### Crystals of four elements: band gaps

We calculated the band gaps of 10 crystals of four elements. The method was TASK. The calculations ran in GPAW 26.7.0. The atomic positions and cells had already been relaxed with LDA. Note the difference between the columns. The mean atomic mass follows from the formula, not from the calculations.

| crystal | band gap (eV) | mean atomic mass (u) |
|---|---|---|
| Mg2SiSnN4 (I-4) | 3.5 | 31 |
| MgZnGe2O6 (R3) | 4.9 | 33 |
| BaCaTi2O6 (Amm2) | 2.9 | 37 |
| BaSrTi2O6 (Cm) | 2.8 | 42 |
| Sr2HfTiO6 (I4/m) | 3.8 | 50 |
| ZrHf2Ge3O9 (P4/mmm) | 2.3 | 54 |
| Sr2HfSnO6 (P4/mmm) | 5.8 | 57 |
| Sr3ZrHf2O9 (P4/mmm) | 4.9 | 57 |
| ZrHf2TiS8 (P-42m) | 1.2 | 63 |
| Mg5Zn3Te2Se6 (P1) | 3.5 | 65 |

The band gap does not tell us much about the mean atomic mass here. 4 crystals in the table contain titanium. Their mean band gap is 2.7 eV. The mean for the others is 4.2 eV. The band gap ranges from 1.2 eV for ZrHf2TiS8 to 5.8 eV for Sr2HfSnO6.